Computed values of minimum direct gap and mean nearest-neighbour distance for crystals that contain fluorine

The table lists the minimum direct gap and mean nearest-neighbour distance of 14 crystals that contain fluorine, all calculated with r2SCAN in the unnamed code.

```
crystal  structure  minimum direct gap (eV)  mean nearest-neighbour distance (Å)
Li2GeF6       P321                    7.547                               1.8367
Li2SiF6       P321                    9.581                               1.7509
CaF2      fluorite                    8.293                               2.3552
CaF2          Pnnm                    7.599                               2.2467
CaF2          Pnma                    8.727                               2.3103
SrCaF4      P4/mmm                    7.627                               2.4065
Li2ZrF6      P-31m                    7.574                               2.0075
Li2PbF6       P321                    4.146                               1.9975
PbF2          Pnma                    5.013                               2.4239
CaF2      P6_3/mmc                    6.937                               2.3627
Li2HfF6      P-31m                    8.414                               2.0058
CaF2        rutile                    7.596                               2.2465
MgF2        rutile                    8.070                               1.9803
Li2SnF6       P321                    6.476                               1.9607
```

No crystal in the table had a minimum direct gap above that of Li2SiF6, which was 9.581 eV, or below that of Li2PbF6, which was 4.146 eV. The mean nearest-neighbour distance and the minimum direct gap appeared unrelated across the table. The minimum direct gap decreased at every step down the group in the series Li2SiF6 9.581 eV, Li2GeF6 7.547 eV, Li2SnF6 6.476 eV, Li2PbF6 4.146 eV. Li2PbF6 and Li2HfF6 had nearly the same mean nearest-neighbour distance, 1.9975 Å and 2.0058 Å, but clearly different minimum direct gaps, 4.146 eV and 8.414 eV.